Computed formation energy and density for a set of crystals of three elements

The table below lists the formation energy and density of 9 crystals of three elements, all calculated with PBE in GPAW.

| crystal | structure | formation energy (eV/atom) | density (g/cm³) |
|---|---|---|---|
| ScIn2N3 | P-3m1 | -0.4020 | 7.0 |
| Zn4CuRu | P6/mmm | -0.0282 | 8.6 |
| CuAu2Ge3 | P-3m1 | 0.0273 | 9.9 |
| AlGaSe3 | R3c | -0.5943 | 5.1 |
| BaAl2Si2 | Pnma | -0.3075 | 3.5 |
| Ag6TeC | P-6m2 | 0.6692 | 8.3 |
| VReSi4 | C2/m | -0.4216 | 7.5 |
| AlAsO4 | P3_121 | -1.9090 | 3.1 |
| K5NaSe3 | P-62m | -0.9380 | 2.3 |

On the whole, the density follows the formation energy, with crystals of higher formation energy mostly showing a higher density. Comparing BaAl2Si2 with VReSi4 shows a departure from the tendency: BaAl2Si2 has the higher formation energy (-0.3075 eV/atom versus -0.4216 eV/atom) but the lower density (3.5 g/cm³ versus 7.5 g/cm³). The two ends of the range in formation energy are marked by Ag6TeC, with 0.6692 eV/atom, and by AlAsO4, with -1.9090 eV/atom.

Volumes calculated with PBE tend to be slightly larger than measured, so that the densities come out slightly too low.